# Crystals with the half-Heusler structure: calculated shear modulus, lattice parameter a and linear thermal expansion coefficient at 300 K

For 11 crystals with the half-Heusler structure, the shear modulus, lattice parameter a and linear thermal expansion coefficient at 300 K were calculated with PET-OMAD-S using UPET 0.3.1, and the results are collected in the table.

```
crystal	shear modulus (GPa)	a (Å)	linear thermal expansion at 300 K (×10⁻⁶/K)
VCoSi	102.34	5.365	6.1
NbRuSb	61.14	6.122	6.8
ZrPdGe	44.91	6.091	7.6
HfPdSn	52.03	6.281	7.8
LuNiSb	54.21	6.203	11.2
LiMgN	81.61	4.973	13.3
MgAuSb	22.81	6.453	18.5
LiInSn	17.38	6.679	20.9
MgAgBi	14.44	6.634	21.9
LiHgP	31.07	6.058	22.3
LiTlGe	21.13	6.417	23.3
```

The lattice parameter a ranged from 4.973 Å for LiMgN to 6.679 Å for LiInSn, so these two crystals had the smallest and the largest lattice parameter a in the set. A higher shear modulus tended to go with a smaller lattice parameter a in this set. Comparing LuNiSb with LiHgP went against the tendency: the shear modulus of LuNiSb was higher (54.21 GPa against 31.07 GPa), yet its lattice parameter a was larger (6.203 Å against 6.058 Å).